# Surface energy and mean nearest-neighbour distance for films that contain oxygen

This table holds surface energy and mean nearest-neighbour distance of 8 films that contain oxygen, all worked out by calculation in SevenNet with SevenNet-0.

| crystal | crystal structure | film | surface energy (J/m²) | mean nearest-neighbour distance (Å) |
|---|---|---|---|---|
| HfTa2O6(10-10) | P-3m1 | 12.6 Å | 0.306 | 2.019 |
| NbGaO4(100) | I-4m2 | 5.7 Å | 0.614 | 1.906 |
| Na2ZnGeO4(110) | C222_1 | 10.9 Å | 0.433 | 1.912 |
| ScGaHgO4(11-20) | R3m | 5.0 Å | 0.441 | 1.898 |
| TiO2(001) | P2_1/c | 7.5 Å | 0.552 | 1.843 |
| HfO2(001) | Pbca | 15.1 Å | 1.490 | 2.063 |
| PtIrO4(100) | P-42_1m | 9.1 Å | 0.905 | 1.961 |
| SiO2(001) | rutile | 4.0 Å | 2.684 | 1.676 |

The mean nearest-neighbour distance and the surface energy appear unrelated across this table. The smallest mean nearest-neighbour distance is that of SiO2(001), 1.676 Å. The largest is that of HfO2(001), 2.063 Å.